Computed band gap on the k-point mesh and maximum atomic spin moment for crystals of three elements

We computed the band gap on the k-point mesh and maximum atomic spin moment of 16 crystals of three elements at the r2SCAN level in VASP 6.6.1, and the table gathers the values. The geometries used throughout were relaxed beforehand with PBE+U, a different method from the one used for the properties. Zero stands for any gap under 0.1 eV.

```
crystal    structure  gap on the k-point mesh (eV)  max. spin moment of an atom (μB)
Rb2NiF5         Cmcm                           1.5                               0.9
Y2V2O7         Fd-3m                           0.0                               1.0
NiAs3O9           Cc                           0.2                               1.1
VSeO4         P2_1/c                           1.0                               1.1
V2Bi2O7        Fd-3m                           0.0                               1.1
NiRh2F8       P2_1/c                           0.2                               1.8
CdCo2O3       P2_1/m                           0.0                               2.5
Ca3Co2O5          P1                           1.5                               2.6
Mg4Cr2O7        Cmce                           2.2                               2.8
ZrCo2O5         Cmcm                           0.4                               3.0
Ba4Fe3F14      P-62m                           1.3                               3.7
CdFe4O7         C2/c                           2.0                               4.0
Fe2Ir2O7       Fd-3m                           0.0                               4.1
Mn3IrF12       Im-3m                           0.0                               4.1
CaFe2F8         I422                           1.9                               4.3
KMn2F5          Imma                           1.1                               4.6
```

Of all the entries, KMn2F5 reaches the largest maximum atomic spin moment (4.6 μB), while Rb2NiF5 has the smallest maximum atomic spin moment (0.9 μB). The maximum atomic spin moment and the band gap on the k-point mesh vary largely independently of each other across the table.